Calculated effective electron mass, band gap and mean nearest-neighbour distance across crystals that contain oxygen

Calculations with PBE+U in the unnamed code supplied the effective electron mass, band gap and mean nearest-neighbour distance shown here for 7 crystals that contain oxygen.

| crystal | structure | electron mass (mₑ) | band gap (eV) | mean nearest-neighbour distance (Å) |
|---|---|---|---|---|
| GaInCu2O4 | P-3m1 | 0.3 | 0.83 | 1.9434 |
| Zr2SiGeO8 | Cmm2 | 0.8 | 2.49 | 1.8897 |
| Mg2ZrTiO6 | I4/m | 0.4 | 2.51 | 2.0300 |
| ScAlCu2O4 | P-3m1 | 0.5 | 2.55 | 1.9298 |
| Li3InCo2O6 | C2/m | 1.9 | 2.61 | 1.9946 |
| BaSrZr2O6 | R3m | 0.6 | 3.30 | 2.2269 |
| Sr2ZrHfO6 | P4/mmm | 0.5 | 3.45 | 2.2500 |

Band gap and mean nearest-neighbour distance tend to rise together here: where the band gap is larger, the mean nearest-neighbour distance is usually larger too. Consider Zr2SiGeO8 and GaInCu2O4. Although the band gap of Zr2SiGeO8 is larger (2.49 eV against 0.83 eV), its mean nearest-neighbour distance is smaller: 1.8897 Å against 1.9434 Å. Sr2ZrHfO6 has the largest mean nearest-neighbour distance in the table, at 2.2500 Å, and Zr2SiGeO8 the smallest, at 1.8897 Å.